The ionisation energy, electron affinity and band gap of 11 films that contain mercury were computed with HSEsol in VASP. The table collects the results. Structural relaxation had been done with PBEsol before these calculations.

| crystal | crystal structure | film | ionisation energy (eV) | electron affinity (eV) | band gap (eV) |
|---|---|---|---|---|---|
| MgHgTeSe(11-20) | P3m1 | 8.9 Å | 6.3 | 4.256 | 2.03 |
| ZnHgSeS(11-20) | P3m1 | 4.0 Å | 6.6 | 3.531 | 3.06 |
| ZnHg2Te2Se(100) | Imm2 | 8.8 Å | 5.6 | 4.189 | 1.38 |
| ZnHgSe2(100) | – | 11 Å, Se at the surface | 6.1 | 4.411 | 1.66 |
| Cd2HgSeS2(11-20) | P3m1 | 6.3 Å | 6.3 | 4.035 | 2.23 |
| HgCdTe2(100) | Pmn2_1 | 6.9 Å | 5.8 | 3.704 | 2.11 |
| CdHg2Te3(11-20) | P3m1 | 9.2 Å | 5.5 | 4.071 | 1.45 |
| ZnHgS2(11-20) | – | 8 Å, S at the surface | 6.5 | 4.159 | 2.34 |
| ZnCdHgTe3(11-20) | P3m1 | 4.5 Å | 5.8 | 3.215 | 2.54 |
| HgTe(110) | zinc blende | 6.9 Å | 5.3 | 3.970 | 1.38 |
| Hg2TeSe(110) | Pmc2_1 | 3.9 Å | 5.6 | 4.079 | 1.56 |

The ionisation energy and the band gap tend to rise together. Compare MgHgTeSe(11-20) and ZnCdHgTe3(11-20). The ionisation energy is 6.3 eV for MgHgTeSe(11-20) and 5.8 eV for ZnCdHgTe3(11-20). The band gap of MgHgTeSe(11-20), 2.03 eV, is nevertheless smaller than that of ZnCdHgTe3(11-20), 2.54 eV. The highest ionisation energy in the table is that of ZnHgSeS(11-20), 6.6 eV. The lowest is that of HgTe(110), 5.3 eV.